For this entry we calculated the volume per atom and density of 12 crystals of four elements, using rVV10 as implemented in Quantum ESPRESSO 7.5.

| crystal | volume per atom (Å³) | density (g/cm³) |
|---|---|---|
| ScSn2SbTe5 (P3m1) | 32.939 | 5.838 |
| ScGe2SbTe5 (P3m1) | 30.519 | 5.743 |
| In4TeSeS2 (P3m1) | 30.308 | 4.999 |
| Cd3SnTe2Se2 (Pm) | 27.622 | 6.531 |
| Hg3Bi2S2Cl8 (C2/m) | 27.335 | 5.538 |
| SiPbTeC (R3m) | 27.333 | 5.694 |
| Ge2SnPbSe4 (Pm) | 27.207 | 6.005 |
| Ge2BiAsSe5 (P3m1) | 26.082 | 5.829 |
| Al4TeSeS2 (P3m1) | 25.434 | 3.090 |
| Ga4TeSeS2 (P3m1) | 25.385 | 4.494 |
| InGe2BiS5 (P3m1) | 23.434 | 4.955 |
| H2C11OF4 (P-1) | 10.362 | 2.013 |

No crystal in the table has a volume per atom above that of ScSn2SbTe5 (32.939 Å³) or below that of H2C11OF4 (10.362 Å³). Where the volume per atom is larger, the density is usually higher too.

For In4TeSeS2 and Ge2SnPbSe4 the rule breaks down. The volume per atom is 30.308 Å³ for In4TeSeS2 and 27.207 Å³ for Ge2SnPbSe4, while the density is 4.999 g/cm³ for In4TeSeS2 and 6.005 g/cm³ for Ge2SnPbSe4, so the density of In4TeSeS2 is lower. We get the density by dividing the mean atomic mass in u by the volume per atom in Å³. The factor 1.6605 converts the result to g/cm³. Whether all of these crystals can be made is not something these calculations reveal. Some of them exist only on paper.